Calculated transverse speed of sound, longitudinal speed of sound and bulk modulus of crystals of four elements

For each of 11 crystals of four elements, the table lists the transverse speed of sound, longitudinal speed of sound and bulk modulus. These are computed values, obtained with PET-OMAD-S as implemented in UPET 0.3.1.

| crystal | structure | transverse speed of sound (km/s) | longitudinal speed of sound (km/s) | bulk modulus (GPa) |
|---|---|---|---|---|
| YSc2AlN4 | Cm | 5.140 | 8.493 | 176.9 |
| ZrNbCN | P4/mmm | 4.442 | 7.758 | 257.2 |
| YSc2In2N5 | Cmcm | 4.156 | 7.123 | 177.6 |
| Hf2TiC2N | P-3m1 | 4.033 | 6.620 | 241.3 |
| Hf4Ti2CN5 | P-3m1 | 3.560 | 6.207 | 246.1 |
| Ta2WCN2 | Pm | 3.399 | 6.062 | 308.8 |
| Y2AlInN4 | P3m1 | 2.435 | 5.697 | 124.4 |
| Zn2AlCuS4 | I-42m | 2.948 | 5.687 | 80.8 |
| Ca6BiPCl6 | P4/mmm | 2.849 | 4.847 | 37.7 |
| ZrPt3Si3Ge | Pm | 2.067 | 4.394 | 149.7 |
| InTlAg2I4 | I422 | 1.063 | 2.172 | 22.0 |

As a rule, the longitudinal speed of sound is higher where the transverse speed of sound is higher, though the rule is not strict. The tendency does not hold for Zn2AlCuS4 and Y2AlInN4. With 2.948 km/s against 2.435 km/s, Zn2AlCuS4 has the higher transverse speed of sound, but with 5.687 km/s against 5.697 km/s, its longitudinal speed of sound is lower. Averaged over the 7 crystals that contain nitrogen, the longitudinal speed of sound is 6.851 km/s. The remaining crystals give a mean of 4.275 km/s.